## Crystals that contain strontium and their density and maximum zone-centre phonon frequency without LO shift

The table holds 8 crystals that contain strontium. It lists their density and maximum zone-centre phonon frequency without LO shift. UPET 0.3.1 was used to compute these with PET-OMAD-S+D3(BJ). The column for mean atomic mass needs no calculation. It follows directly from the formula.

| crystal | density (g/cm³) | mean atomic mass (u) | max. phonon at Γ, no LO shift (cm⁻¹) |
|---|---|---|---|
| SrPbAsI (Pmm2) | 4.8 | 124.2 | 187.6 |
| SrPbPI (Pmm2) | 4.5 | 113.2 | 283.4 |
| Sr2IBr3 (P-6m2) | 3.3 | 90.3 | 188.0 |
| NaSrIn3P4 (P-43m) | 4.1 | 64.3 | 378.4 |
| SrHfO3 (cubic perovskite) | 7.7 | 62.8 | 600.7 |
| SrZrO3 (cubic perovskite) | 5.5 | 45.4 | 581.3 |
| BaSrTi2O6 (Fm-3m) | 5.8 | 41.7 | 800.1 |
| SrTiO3 (cubic perovskite) | 5.3 | 36.7 | 542.7 |

Crystals with a higher density mostly have a higher maximum zone-centre phonon frequency without LO shift as well. This is a tendency, not a strict rule. An exception: SrPbAsI has a density of 4.8 g/cm³, above the 4.1 g/cm³ of NaSrIn3P4. Its maximum zone-centre phonon frequency without LO shift, 187.6 cm⁻¹, is lower than the 378.4 cm⁻¹ of NaSrIn3P4. Only one element differs along SrTiO3 542.7 cm⁻¹, SrZrO3 581.3 cm⁻¹, SrHfO3 600.7 cm⁻¹. It moves down the periodic table within its group. The maximum zone-centre phonon frequency without LO shift goes up each time.